# Results for crystals that contain arsenic, heat capacity at 300 K, mean nearest-neighbour distance and Debye temperature

For 7 crystals that contain arsenic, I calculated heat capacity at 300 K, mean nearest-neighbour distance and Debye temperature with PBEsol in VASP 6.6.1, and the table collects them.

| crystal | structure | isobaric heat capacity at 300 K (J/(K·mol of atoms)) | mean nearest-neighbour distance (Å) | elastic Debye temperature (K) |
|---|---|---|---|---|
| In2SbAs | P3m1 | 24.07 | 2.688 | 206 |
| LaScAs2 | P4/mmm | 24.59 | 2.896 | 323 |
| GaAl3As4 | I-42m | 22.41 | 2.458 | 366 |
| Ga2AsN | P-4m2 | 21.70 | 2.134 | 384 |
| Al4As3N | P-43m | 21.16 | 2.162 | 432 |
| Sc2AsP | P4/mmm | 22.90 | 2.669 | 469 |
| Sc4AsP3 | Pm-3m | 22.58 | 2.648 | 505 |

The highest heat capacity at 300 K in the table belongs to LaScAs2 at 24.59 J/(K·mol of atoms), and the lowest to Al4As3N at 21.16 J/(K·mol of atoms). Mostly, the crystals with a higher heat capacity at 300 K also show a larger mean nearest-neighbour distance. An exception shows up with Ga2AsN, whose heat capacity at 300 K of 21.70 J/(K·mol of atoms) is higher than that of Al4As3N (21.16 J/(K·mol of atoms)). Its mean nearest-neighbour distance, 2.134 Å, is nonetheless smaller than the 2.162 Å of Al4As3N. The 3 crystals that contain scandium have a mean heat capacity at 300 K of 23.36 J/(K·mol of atoms), the others one of 22.34 J/(K·mol of atoms).